### Computed refractive index and lattice thermal conductivity at 300 K of selected crystals that contain nitrogen

I calculated the refractive index and lattice thermal conductivity at 300 K for 13 crystals that contain nitrogen with PBEsol, using Quantum ESPRESSO, and list the results below. Note on the table: the mean atomic mass is taken from the formula and is not a calculated quantity.

```
crystal	structure	mean atomic mass (u)	long-wavelength refractive index	lattice thermal conductivity at 300 K (W/(m K))
YScInN3	P3m1	48.45	3.06	8.6
ScInN2	I-42d	46.95	2.60	30.7
ScInN2	P3m1	46.95	2.63	57.8
ScInN2	R3m	46.95	2.67	59.0
ZnGeN2	I-42d	41.51	2.48	62.0
Sc2InN3	Immm	41.13	3.08	13.2
InBN2	I-42d	38.41	2.65	26.9
ScGaN2	R-3m	35.67	2.99	10.8
GaInB2N4	I-4	32.77	2.50	36.0
Li2SnN2	P-3m1	32.12	2.50	11.1
MgGeN2	I-42d	31.24	2.27	59.4
AlBN2	Pmc2_1	16.45	2.20	72.8
AlBN2	P3m1	16.45	2.22	31.8
```

At the top end of lattice thermal conductivity at 300 K is AlBN2 (Pmc2_1) with 72.8 W/(m K). At the bottom end is YScInN3 with 8.6 W/(m K). As a rule, a higher lattice thermal conductivity at 300 K goes with a lower refractive index here, with some exceptions. The tendency does not hold for ScInN2 (R3m) and Li2SnN2. Although ScInN2 (R3m) has the higher lattice thermal conductivity at 300 K, 59.0 W/(m K) compared with 11.1 W/(m K), its refractive index of 2.67 is higher than the 2.50 of Li2SnN2.